Computed change in volume per atom, density of states near the Fermi level and distance to the site's neighbours, vanadium-doped crystals that contain nitrogen

Below are change in volume per atom, density of states near the Fermi level and distance to the site's neighbours for 10 vanadium-doped crystals that contain nitrogen. All values come from PBE calculations run in the unnamed code.

| crystal | crystal structure | defect | change in volume (%) | DOS within 0.4 eV of the Fermi level (states/eV per atom) | mean distance to neighbours (Å) |
|---|---|---|---|---|---|
| ZrTi2N3 | I4/mmm | V-doped, cell of 30 atoms | −0.4 | 0.43 | 2.191 |
| HfTiN2 | Pmmn | V-doped, cell of 32 atoms | −0.6 | 0.38 | 2.156 |
| Hf3TiN4 | C2/m | V-doped, +1.5% biaxial strain in the (010) plane, cell of 32 atoms | −0.7 | 0.40 | 2.238 |
| HfTi3C2N2 | Pm | V-doped, cell of 32 atoms | −0.7 | 0.33 | 2.136 |
| TiMoN2 | P6_3/mmc | V-doped, cell of 32 atoms | −0.7 | 0.58 | 2.141 |
| TaW2Mo2N5 | P-6m2 | V-doped, cell of 40 atoms | −0.8 | 0.50 | 2.159 |
| W2MoN3 | Cm | V-doped, cell of 36 atoms | −0.8 | 0.54 | 2.165 |
| WN | WC type | V-doped, cell of 36 atoms | −0.8 | 0.53 | 2.172 |
| NbN | NiAs type | V-doped, cell of 36 atoms | −1.0 | 0.23 | 2.169 |
| WMoN2 | Pmm2 | V-doped, cell of 32 atoms | −1.0 | 0.54 | 2.156 |

V-doped Hf3TiN4 and V-doped HfTi3C2N2 mark the two ends of the range in distance to the site's neighbours, with 2.238 Å and 2.136 Å. Across these crystals, the distance to the site's neighbours varies without a clear dependence on the density of states near the Fermi level.